We calculated elastic constant C13 and elastic constant C11 for 18 crystals of space group P4_2/mnm with MACE-MPA-0, using MACE, and put the results in the table below.

```json
[
  {"crystal": "K3PtO2", "C13 (GPa)": 14.7, "C11 (GPa)": 56.0},
  {"crystal": "Cs3PtO2", "C13 (GPa)": 16.8, "C11 (GPa)": 51.3},
  {"crystal": "CaBi2O6", "C13 (GPa)": 69.7, "C11 (GPa)": 121.4},
  {"crystal": "CdBi2O6", "C13 (GPa)": 83.5, "C11 (GPa)": 129.1},
  {"crystal": "Ni2TeO6", "C13 (GPa)": 95.3, "C11 (GPa)": 168.1},
  {"crystal": "CaTa2O6", "C13 (GPa)": 106.5, "C11 (GPa)": 241.3},
  {"crystal": "MgAs2O6", "C13 (GPa)": 119.1, "C11 (GPa)": 245.7},
  {"crystal": "Ta2ZnO6", "C13 (GPa)": 133.9, "C11 (GPa)": 234.6},
  {"crystal": "TiO2", "C13 (GPa)": 139.0, "C11 (GPa)": 248.0},
  {"crystal": "ZrO2", "C13 (GPa)": 144.7, "C11 (GPa)": 237.6},
  {"crystal": "GeO2", "C13 (GPa)": 146.4, "C11 (GPa)": 275.3},
  {"crystal": "Al2TeO6", "C13 (GPa)": 147.7, "C11 (GPa)": 267.3},
  {"crystal": "HfO2", "C13 (GPa)": 148.2, "C11 (GPa)": 265.3},
  {"crystal": "AlW2", "C13 (GPa)": 150.0, "C11 (GPa)": 394.7},
  {"crystal": "MgP2O6", "C13 (GPa)": 164.7, "C11 (GPa)": 328.5},
  {"crystal": "NbNi4P2", "C13 (GPa)": 165.4, "C11 (GPa)": 273.7},
  {"crystal": "MoO2", "C13 (GPa)": 183.3, "C11 (GPa)": 253.4},
  {"crystal": "NbO2", "C13 (GPa)": 190.9, "C11 (GPa)": 298.5}
]
```

- The highest elastic constant C11 in the table belongs to AlW2, at 394.7 GPa, and the lowest to Cs3PtO2, at 51.3 GPa.
- There's a general trend here: the higher the elastic constant C11, the higher the elastic constant C13, more or less.
- One exception is GeO2 against MoO2: GeO2 has the higher elastic constant C11 (275.3 GPa versus 253.4 GPa), but its elastic constant C13 is lower, 146.4 GPa versus 183.3 GPa.
- Compare CaTa2O6 with Ta2ZnO6 as well: CaTa2O6 has a higher elastic constant C11, 241.3 GPa against 234.6 GPa, and still its elastic constant C13 of 106.5 GPa is lower than the 133.9 GPa we get for Ta2ZnO6.
- The series TiO2 248.0 GPa, ZrO2 237.6 GPa, HfO2 265.3 GPa changes just one element down the group, yet elastic constant C11 has no consistent direction.